Effective electron mass, bulk modulus, transverse speed of sound and minimum direct gap across crystals that contain niobium

We ran PBE calculations in SIESTA on 6 crystals that contain niobium, and the table shows the resulting effective electron mass, bulk modulus, transverse speed of sound and minimum direct gap.

| crystal | electron mass (mₑ) | bulk modulus (GPa) | transverse speed of sound (km/s) | minimum direct gap (eV) |
|---|---|---|---|---|
| NbAlO4 (I4_1/a) | 1.8 | 209.63 | 2.884 | 2.88 |
| NbAlO4 (Cmmm) | 0.9 | 202.50 | 4.787 | 1.31 |
| KNbSO2 (P4mm) | 0.5 | 64.39 | 2.864 | 1.63 |
| NbAg3S4 (P-43m) | 1.4 | 28.03 | 1.762 | 1.95 |
| Ba2LaNbO6 (C2/m) | 0.8 | 119.03 | 2.665 | 3.12 |
| NaLiNb2O4 (P-3m1) | 1.2 | 144.85 | 4.188 | 1.60 |

As a rule of thumb for this table, a higher bulk modulus goes along with a higher transverse speed of sound, though not in every case. NbAlO4 (I4_1/a) and NbAlO4 (Cmmm) break the pattern: NbAlO4 (I4_1/a) has the higher bulk modulus of the two (209.63 GPa versus 202.50 GPa), and still its transverse speed of sound (2.884 km/s) is lower than that of NbAlO4 (Cmmm) (4.787 km/s). The transverse speed of sound ranges from 1.762 km/s for NbAg3S4 up to 4.787 km/s for NbAlO4 (Cmmm).